# Data on point defects in crystals that contain niobium: maximum atomic spin moment and gap between filled and empty levels

For 8 point defects in crystals that contain niobium, the maximum atomic spin moment and gap between filled and empty levels given here were obtained from PBE calculations carried out with Quantum ESPRESSO. The geometries were taken from an earlier relaxation with PBEsol.

\begin{tabular}{lrrrr}
\hline
crystal & crystal structure & defect & max. spin moment of an atom (μB) & gap between filled and empty levels (eV) \\
\hline
LiNbF6 & R-3 & Li vacancy, cell of 31 atoms & 0.087 & 0.000 \\
LiNbO3 & R-3 & Hf-doped, cell of 40 atoms & 0.080 & 0.000 \\
Na2TaNbO6 & R3 & Hf-doped, cell of 40 atoms & 0.102 & 0.000 \\
NaNbO3 & R-3 & Nb vacancy, cell of 39 atoms & 0.806 & 0.079 \\
Ba4Nb2O9 & P6\_3/m & Ba vacancy (site 3 of 3), cell of 29 atoms & 0.227 & 0.083 \\
Y2TaNbO8 & C2 & H interstitial, cell of 25 atoms & 0.315 & 0.204 \\
LaYNb2O8 & C2 & La-on-Nb antisite (site 2 of 2), cell of 24 atoms & 0.446 & 0.442 \\
NbGaO4 & Pmc2\_1 & Ga vacancy, cell of 23 atoms & 0.389 & 1.006 \\
\hline
\end{tabular}

The maximum atomic spin moment and the gap between filled and empty levels tend to rise together: where the maximum atomic spin moment is larger, the gap between filled and empty levels is mostly larger too. The tendency does not hold for every pair. The Nb vacancy in NaNbO3 has the larger maximum atomic spin moment (0.806 μB against 0.315 μB for the H interstitial in Y2TaNbO8), yet its gap between filled and empty levels of 0.079 eV is smaller than that of the H interstitial in Y2TaNbO8, at 0.204 eV.